Computed maximum atomic spin moment and gap between filled and empty levels of selected point defects in crystals that contain tin

For 15 point defects in crystals that contain tin, the table reports the maximum atomic spin moment and gap between filled and empty levels, computed at the HSEsol level in VASP. The crystal structures were relaxed beforehand with PBEsol.

```
crystal     crystal structure                                             defect  max. spin moment of an atom (μB)  gap between filled and empty levels (eV)
SnO2                 I4_1/amd                         As-doped, cell of 30 atoms                             0.431                                      1.08
Sn3Pb5Se8                P2/m  Se-on-Pb antisite (site 3 of 3), cell of 32 atoms                             0.584                                      0.32
Sn2SeS3                  Imm2                         Fe-doped, cell of 24 atoms                             2.436                                      0.92
GeSn3O8                  Pmmm         Sn vacancy (site 1 of 3), cell of 23 atoms                             0.583                                      0.00
SnSiO4                   Cmmm                       Sn vacancy, cell of 23 atoms                             0.279                                      0.00
KLiSnN2                 P-4m2                         Ga-doped, cell of 30 atoms                             0.163                                      0.00
SiSn3O8                  Cmmm                          N-doped, cell of 24 atoms                             0.626                                      3.04
CdSnO3                   C2/m                                            16.7% N                             0.643                                      0.38
TiSnO4                 Pmn2_1                       Sn vacancy, cell of 23 atoms                             0.690                                      1.11
Ba2Sn                    Pnma                         Cd-doped, cell of 24 atoms                             0.148                                      0.29
Sn3N4                   Fd-3m                         In-doped, cell of 28 atoms                             0.123                                      0.00
SiGe2Sn3N8                 Pm                         In-doped, cell of 28 atoms                             0.237                                      0.00
Sn3PbO8                  Cmmm         Sn vacancy (site 1 of 2), cell of 23 atoms                             0.708                                      0.57
Ge3Sn3N8                   Pm         Sn vacancy (site 1 of 3), cell of 27 atoms                             0.632                                      1.27
Mg2GeSnN4                  Pc                                           12.5% Cu                             0.656                                      1.86
```

As a tendency, the gap between filled and empty levels is larger for crystals whose maximum atomic spin moment is larger. Fe-doped Sn2SeS3 and N-doped SiSn3O8 run against the tendency: with a maximum atomic spin moment of 2.436 μB against 0.626 μB, Fe-doped Sn2SeS3 has the larger maximum atomic spin moment, whereas its gap between filled and empty levels, 0.92 eV against 3.04 eV, is smaller.